Crystals that contain aluminium, computed minimum direct gap and elastic constant C12

Below are the minimum direct gap and elastic constant C12 of 7 crystals that contain aluminium, each obtained from a TPSS calculation in VASP 6.6.1.

| crystal | structure | minimum direct gap (eV) | C12 (GPa) |
|---|---|---|---|
| Al4SbAs3 | P-43m | 0.8 | 47.62 |
| AlSb | wurtzite | 1.1 | 34.63 |
| AlSb | zinc blende | 1.6 | 37.96 |
| AlAs | wurtzite | 1.9 | 47.84 |
| AlAs | zinc blende | 2.2 | 52.15 |
| AlP | zinc blende | 3.5 | 64.13 |
| AlN | zinc blende | 4.1 | 157.06 |

A larger minimum direct gap mostly goes with a higher elastic constant C12 in this table. AlSb (wurtzite) runs against this: its minimum direct gap is larger than that of Al4SbAs3 (1.1 eV against 0.8 eV), yet its elastic constant C12 is lower (34.63 GPa against 47.62 GPa).

For AlN the elastic constant C12 is 157.06 GPa, the highest elastic constant C12 listed. For AlSb (wurtzite) it is 34.63 GPa, the lowest elastic constant C12 listed. AlN 157.06 GPa, AlP 64.13 GPa, AlAs (zinc blende) 52.15 GPa, AlSb (zinc blende) 37.96 GPa: one element replaced down the group, the elastic constant C12 down at each step.